## Defect formation energy and outward shift of the neighbours in a set of carbon vacancies

For 10 carbon vacancies we calculated the defect formation energy and outward shift of the neighbours with PET-OMat-S, using UPET 0.3.1, and the results are collected in the following table.

| crystal | crystal structure | defect | defect formation energy (eV) | mean outward shift of neighbours (Å) |
|---|---|---|---|---|
| Si5C | I-4m2 | C vacancy, cell of 53 atoms | 2.0 | -0.003 |
| Si4GeC3 | P-43m | C vacancy, cell of 31 atoms | -0.6 | 0.080 |
| SiC4 | R-3m | C vacancy (site 4 of 4), cell of 69 atoms | 4.2 | 0.283 |
| SiGe2C3 | Cm | C vacancy (site 1 of 3), cell of 35 atoms | 1.9 | 0.291 |
| Si5PbC6 | P3m1 | C vacancy (site 1 of 6), cell of 35 atoms | -2.7 | 0.133 |
| Si8GeC7 | Cm | C vacancy (site 1 of 7), cell of 31 atoms | 3.1 | -0.031 |
| AlInTeC | R3m | C vacancy, cell of 27 atoms | -0.5 | -0.503 |
| SiC | R3m | C vacancy (site 2 of 5), cell of 39 atoms | 3.6 | 0.061 |
| Si3Ge2C | P3m1 | C vacancy (4-fold site), cell of 35 atoms | -2.0 | -0.216 |
| La2C3 | I-43d | C vacancy, cell of 39 atoms | 0.7 | -0.292 |

The highest defect formation energy belongs to the C vacancy in SiC4 (4.2 eV). The lowest defect formation energy belongs to the C vacancy in Si5PbC6 (-2.7 eV). The defect formation energy does not follow the outward shift of the neighbours in any obvious direction for this set.

We treat the defects as neutral and take their energies relative to the pure elements, with which the atoms are exchanged.